### Calculated band gap and effective electron mass: crystals that contain strontium

In SIESTA 5.4.2, we ran optB88-vdW calculations on 11 crystals that contain strontium. The table holds the resulting band gap and effective electron mass. The crystal structures were relaxed beforehand with PBEsol, a different method from the one used for these calculations. The column with the mean atomic mass was not calculated in the simulations but taken from the formula of each crystal.

```
crystal     structure  band gap (eV)  electron mass (mₑ)  mean atomic mass (u)
Sr6GaN5      P6_3/mcm            0.5                0.35                 55.46
SrSi2            Pnma            0.5                0.35                 47.93
BaSr2Sn3O9     P4/mmm            0.9                0.17                 54.18
Sr2In2O5         Ima2            1.1                0.30                 53.88
Sr6GaP5      P6_3/mcm            1.1                0.41                 62.53
BaSrZrTiO6       Pmmm            2.3                0.59                 46.00
BaSrHfTiO6     P4/mmm            2.4                0.62                 54.73
BaSrZr2O6        Amm2            3.3                0.59                 50.34
Sr2ZrHfO6        I4/m            3.9                0.66                 54.09
Sr2ZrSnO6        I4/m            4.0                0.50                 48.12
Ba2SrF6         P-3m1            6.7                0.48                 52.92
```

The effective electron mass ranges from 0.17 mₑ for BaSr2Sn3O9 to 0.66 mₑ for Sr2ZrHfO6. Crystals with a larger effective electron mass tend to have a larger band gap as well.

BaSrHfTiO6 and Ba2SrF6 go against this tendency. The effective electron mass is 0.62 mₑ for BaSrHfTiO6 and 0.48 mₑ for Ba2SrF6, so it is larger for BaSrHfTiO6, but the band gap of BaSrHfTiO6 is smaller: 2.4 eV compared with 6.7 eV. If you split the table into the 4 crystals that contain zirconium and the rest, the mean effective electron mass is 0.58 mₑ for the first group and 0.38 mₑ for the second.